Crystals of space group F-43m that contain oxygen: lattice parameter a and formation energy

What follows is a table of 11 crystals of space group F-43m that contain oxygen. The lattice parameter a and formation energy in it were calculated at the PBE level with VASP. The mean atomic mass isn't a calculated result. It follows directly from the chemical formula.

```
crystal,a (Å),formation energy (eV/atom),mean atomic mass (u)
InCuIr4O8,8.90,-0.540,77
ZnCuRh4O8,8.61,-0.825,48
BaPbSO6,8.29,-1.076,53
ZnFe5O8,8.46,-1.257,34
BaNaSnBiO6,8.40,-1.581,58
KNbZnWO6,7.95,-1.988,48
LaTiRuSnO6,7.91,-2.155,50
NaLiV4O8,8.42,-2.264,26
CaHfSnPbO6,8.21,-2.353,64
SrCaTiFeO6,7.67,-2.534,33
LaNbAlPbO6,7.90,-2.570,56
```

Formation energy and lattice parameter a broadly move in the same direction in this set: a higher formation energy tends to come with a larger lattice parameter a. For BaPbSO6 and NaLiV4O8, the formation energy is -1.076 eV/atom and -2.264 eV/atom, and the lattice parameter a is 8.29 Å and 8.42 Å. Here the crystal with the higher formation energy has the smaller lattice parameter a, against the tendency. LaTiRuSnO6 and CaHfSnPbO6 are also an exception. The formation energy of LaTiRuSnO6 (-2.155 eV/atom) is higher than that of CaHfSnPbO6 (-2.353 eV/atom), and still the lattice parameter a of LaTiRuSnO6 (7.91 Å) is smaller than the 8.21 Å of CaHfSnPbO6. If you sort by lattice parameter a, InCuIr4O8 comes out on top with 8.90 Å and SrCaTiFeO6 at the bottom with 7.67 Å.